**Elastic constant C12, elastic constant C13 and Poisson's ratio across crystals of space group I-4**

Calculated values of elastic constant C12, elastic constant C13 and Poisson's ratio for 18 crystals of space group I-4 follow. All runs used PET-MAD-S 1.6 in UPET.

| crystal | C12 (GPa) | C13 (GPa) | Poisson's ratio |
|---|---|---|---|
| ZnCu2GeSe4 | 50.95 | 51.39 | 0.309 |
| Al4GaP5 | 47.21 | 58.46 | 0.250 |
| Al2HgS4 | 29.43 | 36.18 | 0.269 |
| Si4GeC5 | 84.54 | 123.51 | 0.167 |
| AlPO4 | −15.20 | 18.34 | 0.169 |
| ZrHfGe2O8 | 177.42 | 137.79 | 0.310 |
| Be2SiSnAs4 | 45.75 | 47.08 | 0.216 |
| MgCu4S5 | 70.64 | 76.71 | 0.405 |
| Li2CdSiSe4 | 23.66 | 30.53 | 0.304 |
| HfGe2SnO8 | 186.36 | 133.11 | 0.333 |
| CdCu2SiSe4 | 51.82 | 53.67 | 0.332 |
| AlGaAg2S4 | 55.42 | 53.75 | 0.353 |
| NaScW2O8 | 73.95 | 60.16 | 0.364 |
| MgHfCu2Te4 | 44.14 | 44.71 | 0.399 |
| AlGaHgSe4 | 23.28 | 30.53 | 0.259 |
| LiAlGeO4 | 35.21 | 58.11 | 0.257 |
| AlGaAg2Se4 | 47.29 | 45.89 | 0.350 |
| BaCaW2O8 | 62.79 | 51.02 | 0.324 |

The elastic constant C12 is highest for HfGe2SnO8 (186.36 GPa) and lowest for AlPO4 (−15.20 GPa). Where the elastic constant C13 is higher, the elastic constant C12 is mostly higher as well. Compare Al4GaP5 and BaCaW2O8: the elastic constant C13 is 58.46 GPa against 51.02 GPa, the elastic constant C12 47.21 GPa against 62.79 GPa, so Al4GaP5 combines a higher elastic constant C13 with an elastic constant C12 that is lower. Likewise, LiAlGeO4 has a higher elastic constant C13 than AlGaAg2Se4 (58.11 GPa against 45.89 GPa), while its elastic constant C12 is lower: 35.21 GPa against 47.29 GPa. The 3 crystals that contain hafnium have a mean elastic constant C12 of 135.97 GPa, the others one of 45.78 GPa.